**Data brief: mean nearest-neighbour distance, density and band gap of crystals of space group R3m that contain nitrogen**

Below are mean nearest-neighbour distance, density and band gap of 8 crystals of space group R3m that contain nitrogen. None of the values is measured. They were computed in the unnamed code with HSE06. The mean atomic mass is not a calculated result. It follows from the formula.

```
crystal      mean nearest-neighbour distance (Å)  mean atomic mass (u)  density (g/cm³)  band gap (eV)
CuCSN                                     1.4757                  30.4              2.8            3.5
Cu4Se3C4SN4                               1.5055                  39.2              3.3            3.2
Ga3In2N5                                  1.9900                  50.9              6.5            1.3
TiTaCN                                    2.1501                  63.7             10.3            0.0
HfTiCN                                    2.1926                  63.1              9.6            0.0
AlGa4P4N                                  2.2315                  44.4              4.0            0.9
ZrNbCN                                    2.2355                  52.5              7.6            0.0
AlGa4As4N                                 2.2968                  62.0              5.1            0.0
```

The trend is negative. A higher mean atomic mass usually comes with a smaller band gap. Ga3In2N5 and AlGa4P4N form an exception. Ga3In2N5 has a higher mean atomic mass (50.9 u against 44.4 u). Its band gap is larger all the same (1.3 eV against 0.9 eV).